Calculated formation energy, maximum zone-centre phonon frequency without LO shift and density of states near the Fermi level of crystals of three elements

For 12 crystals of three elements, the table lists formation energy, maximum zone-centre phonon frequency without LO shift and density of states near the Fermi level. These are calculated values, obtained with PBE+D3(BJ) in VASP 6.6.1.

```
crystal          formation energy (eV/atom)  max. phonon at Γ, no LO shift (cm⁻¹)  DOS within 0.2 eV of the Fermi level (states/eV per atom)
CuHgBr2 (P-4m2)                     -0.0548                                 144.0                                                      0.617
SnTeSe (P6_3mc)                     -0.1007                                 164.8                                                      0.585
TiPBr (Pmmn)                        -1.0086                                 372.1                                                      0.211
HfTaSe4 (P2/m)                      -1.0391                                 245.2                                                      0.351
AlPN2 (P-6m2)                       -0.0076                                 842.8                                                      0.380
NiSbTe4 (P2/m)                      -0.1144                                 186.2                                                      0.596
Be2BiBr (P3m1)                       0.2588                                 484.5                                                      0.172
InB3N4 (Pmm2)                       -0.1139                                1570.2                                                      0.123
HfMoS4 (P2/m)                       -1.1280                                 361.2                                                      0.562
GePb2C (P3m1)                        1.0607                                 431.9                                                      0.411
NaGaSe2 (P-6m2)                     -0.2485                                 289.7                                                      0.539
TaSnS4 (P-6m2)                      -0.6637                                 382.2                                                      0.468
```

InB3N4 has the highest maximum zone-centre phonon frequency without LO shift in the table, at 1570.2 cm⁻¹, and CuHgBr2 the lowest, at 144.0 cm⁻¹. In most cases a higher maximum zone-centre phonon frequency without LO shift goes with a lower density of states near the Fermi level, although there are exceptions. Take TaSnS4 and HfTaSe4, which do not fit: the maximum zone-centre phonon frequency without LO shift of TaSnS4 is higher (382.2 cm⁻¹, against 245.2 cm⁻¹ for HfTaSe4), whilst its density of states near the Fermi level is higher (0.468 states/eV per atom, against 0.351 states/eV per atom). The same happens with AlPN2 and TiPBr. AlPN2 has the higher maximum zone-centre phonon frequency without LO shift, at 842.8 cm⁻¹ compared with 372.1 cm⁻¹, and yet its density of states near the Fermi level is higher, at 0.380 states/eV per atom compared with 0.211 states/eV per atom for TiPBr.